The following table contains calculated values of the density, minimum optical phonon frequency, mean nearest-neighbour distance and maximum zone-centre phonon frequency without LO shift for 13 crystals that contain aluminium. The calculations were carried out in UPET with PET-OMAD-S.

| crystal | structure | density (g/cm³) | min. optical phonon at Γ (cm⁻¹) | mean nearest-neighbour distance (Å) | max. phonon at Γ, no LO shift (cm⁻¹) |
|---|---|---|---|---|---|
| AlIn5As3P3 | P3m1 | 4.91 | 30.76 | 2.5369 | 353.4 |
| Al4SbAsN2 | P-42m | 4.18 | 108.39 | 2.0979 | 662.1 |
| AlGaNi2 | Heusler | 7.54 | 144.77 | 2.4827 | 301.8 |
| Zr4AlIn | P-6m2 | 6.73 | 76.48 | 2.8662 | 275.8 |
| AlAgPtRu | F-43m | 12.29 | 140.26 | 2.6641 | 260.9 |
| Al2GaAs3 | Cc | 4.22 | 59.89 | 2.4566 | 348.6 |
| ScAl2GaN4 | P3m1 | 4.02 | 53.98 | 1.9295 | 780.4 |
| Al2CdTe4 | I-4 | 5.07 | 50.67 | 2.6599 | 332.1 |
| ScAl2GaN4 | P2/m | 5.01 | 155.41 | 2.0650 | 688.4 |
| Al2O3 | R3m | 3.71 | 223.01 | 1.8702 | 860.8 |
| AlAg | P2_13 | 6.87 | 61.12 | 2.6409 | 285.7 |
| AlAgO2 | P6_3/mmc | 6.32 | 52.30 | 1.9627 | 760.9 |
| Ta2AlGe | Immm | 11.67 | −74.62 | 2.6736 | 336.6 |

Crystals with a higher maximum zone-centre phonon frequency without LO shift mostly have a lower density. An exception is found in AlAgO2 and Al2GaAs3: AlAgO2 has the higher maximum zone-centre phonon frequency without LO shift of the two (760.9 cm⁻¹ against 348.6 cm⁻¹), yet its density is higher than that of Al2GaAs3 (6.32 g/cm³ against 4.22 g/cm³). Of the crystals listed, AlAgPtRu has the highest density, at 12.29 g/cm³, and Al2O3 the lowest, at 3.71 g/cm³.

Negative values in the phonon table denote imaginary frequencies. Such frequencies indicate that the structure is not stable in this form.